**Crystals of four elements: bulk modulus, density, volume per atom and isotopically pure lattice thermal conductivity at 300 K**

We report here the bulk modulus, density, volume per atom and isotopically pure lattice thermal conductivity at 300 K of 10 crystals of four elements, as calculated at the PET-OMAD-S+D3(BJ) level in UPET.

| crystal | structure | bulk modulus (GPa) | density (g/cm³) | volume per atom (Å³) | lattice thermal conductivity at 300 K, single isotopes (W/(m K)) |
|---|---|---|---|---|---|
| YSc2InN4 | C2/m | 191.0 | 6.06 | 11.97 | 10.3 |
| Sc2GaIn2N5 | R3m | 203.3 | 6.87 | 11.11 | 6.8 |
| YSc2In2N5 | R3m | 186.8 | 6.61 | 12.02 | 10.7 |
| Y3Sc2InN6 | P-3m1 | 183.8 | 6.09 | 12.61 | 10.5 |
| AlGaIn4N6 | P3m1 | 152.1 | 6.46 | 13.70 | 51.4 |
| Sc2Ga3InN6 | P-3m1 | 215.5 | 6.70 | 10.28 | 7.8 |
| Al2InSb2As | I-4m2 | 56.9 | 4.88 | 27.62 | 8.2 |
| Y2ScGaN4 | R3m | 187.9 | 6.05 | 11.95 | 6.0 |
| Zn2SiGeSb4 | I-4 | 57.4 | 5.61 | 26.58 | 14.3 |
| ScAl2GaN4 | R3m | 236.5 | 5.13 | 9.09 | 13.6 |

The volume per atom broadly decreases as the bulk modulus increases across the table. YSc2InN4 and Y2ScGaN4 depart from this pattern: with 191.0 GPa against 187.9 GPa, YSc2InN4 has the higher bulk modulus, yet its volume per atom of 11.97 Å³ is larger than the 11.95 Å³ found for Y2ScGaN4. ScAl2GaN4 shows the highest bulk modulus (236.5 GPa) and Al2InSb2As the lowest (56.9 GPa).